**Computed values of density and mean nearest-neighbour distance for crystals of space group P2/m that contain antimony**

For this report I calculated the density and mean nearest-neighbour distance of 13 crystals of space group P2/m that contain antimony with PBE+D3(BJ), using VASP 6.6.1, and the results are collected in the table. I added the mean atomic mass for comparison. It is taken from the formula and is not an output of the calculations.

| crystal | mean atomic mass (u) | density (g/cm³) | mean nearest-neighbour distance (Å) |
|---|---|---|---|
| NbAlSb2Cl2 | 72 | 5.199 | 2.630 |
| ScTaSb2Cl2 | 90 | 6.518 | 2.636 |
| NbSbSe4 | 88 | 6.096 | 2.625 |
| BiSbTeSe2 | 123 | 7.062 | 2.893 |
| ScSbTe3 | 110 | 6.037 | 2.914 |
| Bi4Sb4Te5Se7 | 126 | 7.117 | 2.953 |
| BiSbTeSeS | 114 | 6.707 | 2.811 |
| BiSbTe3 | 143 | 7.258 | 3.053 |
| NiSbTe4 | 115 | 7.382 | 2.697 |
| Bi2Sb2Te5Se | 138 | 7.179 | 3.026 |
| CuAu3Sb4 | 143 | 10.670 | 2.741 |
| Sb4Te3Se3 | 111 | 6.365 | 2.900 |
| TaSbBr8 | 94 | 4.997 | 2.564 |

Of all the crystals in the table, CuAu3Sb4 has the highest density (10.670 g/cm³) and TaSbBr8 the lowest (4.997 g/cm³). In general I found that a higher density goes together with a higher mean atomic mass, but not in every case. For ScTaSb2Cl2 and ScSbTe3, the relation is reversed. The density of ScTaSb2Cl2 is higher (6.518 g/cm³ against 6.037 g/cm³), but its mean atomic mass is lower (90 u against 110 u). Although the atoms of ScSbTe3 are heavier, it is less dense than ScTaSb2Cl2 because they take up more room, 30.23 Å³ per atom against 22.94 Å³. Since density is the mean atomic mass over the volume per atom, this fully explains the difference. NbSbSe4 and TaSbBr8 also do not follow the pattern. With 6.096 g/cm³, NbSbSe4 has the higher density of the two (TaSbBr8 has 4.997 g/cm³), but its mean atomic mass is lower: 88 u for NbSbSe4 and 94 u for TaSbBr8. Density is the mean atomic mass divided by the volume per atom. For TaSbBr8 the volume per atom is 31.30 Å³, and for NbSbSe4 it is 24.09 Å³. This is why TaSbBr8 is less dense than NbSbSe4, even though its atoms are heavier.